Here we have 14 crystals of space group R3m, and for each one the table lists the density and Poisson's ratio, which we calculated with PET-OMAD-S in UPET. Whether all of these crystals can be made is a separate question that calculations of this kind do not answer, since some exist only on paper.

\begin{tabular}{lrr}
\hline
crystal & density (g/cm³) & Poisson's ratio \\
\hline
AlBP2 & 2.624 & 0.247 \\
Si9Sn & 2.899 & 0.282 \\
Al5In2P7 & 3.165 & 0.293 \\
AlBN2 & 3.330 & 0.251 \\
Al2SbP & 3.506 & 0.294 \\
AlBAs2 & 4.288 & 0.257 \\
InBP2 & 4.386 & 0.283 \\
ZnSiN2 & 4.818 & 0.284 \\
RbIO3 & 4.856 & 0.209 \\
Nb2Cd3SbP3 & 5.966 & 0.385 \\
Zr3VC2N2 & 6.911 & 0.241 \\
Ti4PdPt3Si3Sn & 8.715 & 0.321 \\
Ti4PdPt3SiSn3 & 9.412 & 0.322 \\
HfVCN & 10.409 & 0.241 \\
\hline
\end{tabular}

So here the density doesn't follow the Poisson's ratio in any obvious way. Among these crystals, Nb2Cd3SbP3 has the highest Poisson's ratio, 0.385, while RbIO3 has the lowest, 0.209. If we go down the group in the series AlBN2 0.251, AlBP2 0.247, AlBAs2 0.257, the Poisson's ratio changes direction along the way.